For 18 films that contain silicon, the density of states near the Fermi level and work function were calculated with rev-vdW-DF2, using CP2K 2026.2. The results are given in the following table. The crystal structures had been relaxed beforehand with PBEsol.

| crystal | crystal structure | film | DOS within 0.2 eV of the Fermi level (states/eV per atom) | work function (eV) |
|---|---|---|---|---|
| IrSi(100) | Pnma | 5.5 Å | 0.944 | 5.4 |
| W2MoSi6(100) | C2/m | 11.8 Å | 0.326 | 5.0 |
| CoNiSi4(11-20) | R-3m | 5.7 Å | 0.582 | 5.0 |
| Si2C(10-10) | P-3m1 | 8.3 Å | 0.252 | 5.0 |
| PtSi(001) | Pnma | 14.8 Å | 0.345 | 4.9 |
| NiSi2(111) | fluorite | 15.6 Å | 0.315 | 4.8 |
| TiNbSi4(100) | Amm2 | 7.0 Å | 0.516 | 4.8 |
| WSi2(001) | I4/mmm | 15.7 Å | 0.360 | 4.7 |
| WSiGe(110) | I4mm | 9.2 Å | 0.558 | 4.7 |
| Ta2NbSi6(001) | C222 | 13.1 Å | 0.657 | 4.5 |
| Ba3Y2Si10(11-20) | – | 10 Å, Y at the surface | 0.443 | 4.5 |
| MoSiGe(110) | I4mm | 6.9 Å | 0.692 | 4.5 |
| ZrCuSi2(100) | P4/nmm | 5.5 Å | 0.537 | 4.4 |
| ZrPtSi2(100) | Pmn2_1 | 8.1 Å | 0.381 | 4.4 |
| TiSiGe(010) | Fdd2 | 10.8 Å | 0.665 | 4.2 |
| Ti2Si3Ge(001) | P2/c | 8.6 Å | 0.697 | 4.1 |
| ZrTiSi2(100) | Pmn2_1 | 7.4 Å | 0.595 | 4.0 |
| BaSi2(11-20) | – | 10 Å, Ba at the surface | 0.310 | 3.3 |

Of the crystals in the table, IrSi(100) had the highest density of states near the Fermi level, at 0.944 states/eV per atom, and Si2C(10-10) the lowest, at 0.252 states/eV per atom. The values in the table gave no indication that the density of states near the Fermi level depended on the work function in a systematic way. Among the crystals in the table, 4 contain germanium. Their mean density of states near the Fermi level was 0.653 states/eV per atom, while that of the others was 0.469 states/eV per atom.